## Crystals of space group P-31m: elastic constant C44, elastic constant C33, elastic constant C11 and volume per atom

In this example we look at 9 crystals of space group P-31m. For each of them the table gives the elastic constant C44, elastic constant C33, elastic constant C11 and volume per atom, all calculated with MACE-MPA-0 using MACE 0.3.16.

| crystal | C44 (GPa) | C33 (GPa) | C11 (GPa) | volume per atom (Å³) |
|---|---|---|---|---|
| SnSb2O6 | 25 | 97 | 202.67 | 14.9 |
| Mn2N | 86 | 203 | 208.84 | 9.8 |
| Fe7Ni2 | 31 | 262 | 225.93 | 11.7 |
| SrCaSb4O12 | 38 | 107 | 227.37 | 14.5 |
| PbAs2O6 | 39 | 136 | 236.09 | 13.3 |
| Al5GaAg6O12 | 31 | 461 | 261.64 | 11.7 |
| HfTi5N6 | 101 | 543 | 488.53 | 10.3 |
| HfMo5N6 | 172 | 774 | 551.72 | 10.3 |
| HfNb5N6 | 135 | 621 | 559.20 | 11.1 |

As a rule of thumb for this table, a higher elastic constant C44 mostly comes with a smaller volume per atom, even if not every pair of crystals follows it. The comparison of HfNb5N6 with Mn2N goes against the trend. Although HfNb5N6 has the higher elastic constant C44 of the two, 135 GPa rather than 86 GPa, its volume per atom is larger: 11.1 Å³ against 9.8 Å³.

Averaged over the 4 crystals that contain oxygen, the volume per atom is 13.6 Å³. For all the other crystals, the average is 10.6 Å³. Of all the crystals listed, SnSb2O6 has the largest volume per atom (14.9 Å³) and Mn2N the smallest (9.8 Å³).